**Calculated volume per atom, minimum direct gap, formation energy and effective electron mass for crystals of four elements**

The table lists volume per atom, minimum direct gap, formation energy and effective electron mass for 12 crystals of four elements. All values were calculated with PBEsol in VASP 6.6.1.

```
crystal            volume per atom (Å³)  minimum direct gap (eV)  formation energy (eV/atom)  electron mass (mₑ)
Al4GaInAs6 (P3m1)                  23.7                     0.62                      −0.354                0.07
ZnCd5SeS5 (Cm)                     24.3                     0.99                      −0.628                0.11
Zn2GeSnO6 (C2/m)                   11.5                     1.55                      −1.622                0.22
Mg3Zn2CdO6 (P31m)                  12.5                     1.26                      −2.020                0.22
Rb4PdPtC4 (P-3m1)                  25.8                     1.28                       0.024                0.35
Lu2AlBiO6 (I4/m)                   12.5                     1.99                      −2.467                0.52
LaLuMgSe4 (I4mm)                   24.7                     1.48                      −1.398                0.54
Sc2AgAuO4 (P-6m2)                  13.6                     1.98                      −2.316                0.65
LaYIn2O6 (P4/mmm)                  13.8                     2.06                      −2.153                0.65
K3SeO4F (I4/mcm)                   16.9                     4.07                      −1.752                0.67
NaLi2CuO2 (I4mm)                   11.6                     2.79                      −1.396                1.20
SrPbI2F2 (R-3m)                    28.9                     2.99                      −2.229                1.42
```

SrPbI2F2 has the largest effective electron mass in the table: 1.42 mₑ. Al4GaInAs6 has the smallest: 0.07 mₑ. The effective electron mass and the minimum direct gap tend to rise together. Crystals with a larger effective electron mass mostly have a larger minimum direct gap. Not every pair fits. For Rb4PdPtC4, the effective electron mass is 0.35 mₑ, larger than the 0.22 mₑ of Zn2GeSnO6. Its minimum direct gap of 1.28 eV is smaller than the 1.55 eV of Zn2GeSnO6. Split the table by whether the crystals contain zinc. The 3 that do average 0.18 mₑ in effective electron mass. The rest average 0.67 mₑ.